**Crystals that contain vanadium: formation energy, density and Fermi velocity**

For 10 crystals that contain vanadium, the formation energy, density and Fermi velocity were calculated with r2SCAN, using GPAW 26.7.0, and the results are collected in the following table.

```
crystal              formation energy (eV/atom)  density (g/cm³)  mean Fermi velocity (×10⁵ m/s)
V2Co (antifluorite)                       0.411            6.327                           2.457
V3Pd (Cu3Au type)                         0.018            7.729                           2.715
V3Zn (Cu3Au type)                         0.015            6.697                           3.258
TaVSi2 (R-3m)                            -0.021            7.607                           3.905
NbVSi2 (R-3m)                            -0.116            5.292                           4.029
V3Ga (Cmmm)                              -0.127            6.713                           3.170
NbVSiC (R3m)                             -0.435            5.918                           3.512
VPt2 (Immm)                              -0.581           16.809                           4.881
ZrVC2 (P4/mmm)                           -0.597            6.208                           4.129
VWB2 (Amm2)                              -0.686           10.976                           4.873
```

Sorting the crystals by density gives no recognizable order in the Fermi velocity. V2Co (density 6.327 g/cm³, Fermi velocity 2.457 ×10⁵ m/s) and ZrVC2 (density 6.208 g/cm³, Fermi velocity 4.129 ×10⁵ m/s) agree closely in the first property and differ clearly in the second.